**Maximum atomic spin moment and degree of spin polarisation near the Fermi level for a set of crystals of space group R-3c**

Calculations with PBEsol in Quantum ESPRESSO 7.5 provide the maximum atomic spin moment and degree of spin polarisation near the Fermi level of the 6 crystals of space group R-3c shown in the table below. Unlike the other quantities, the mean atomic mass is not calculated but derived from the chemical formula.

| crystal | max. spin moment of an atom (μB) | mean atomic mass (u) | degree of spin polarisation (%) |
|---|---|---|---|
| YFeO3 | 2.30 | 38.55 | 65.2 |
| Cu2Br3 | 0.13 | 73.36 | 12.1 |
| TiBO3 | 0.72 | 21.33 | 100.0 |
| VBO3 | 1.56 | 21.95 | 100.0 |
| FeCO3 | 3.39 | 23.17 | 100.0 |
| LaVO3 | 1.39 | 47.57 | 98.4 |

The mean atomic mass and the degree of spin polarisation near the Fermi level move in opposite directions in most cases, though not in every pair of crystals. One departure concerns LaVO3 and YFeO3. With a mean atomic mass of 47.57 u, LaVO3 exceeds YFeO3 (38.55 u), while its degree of spin polarisation near the Fermi level, at 98.4 %, is higher than that of YFeO3, at 65.2 %.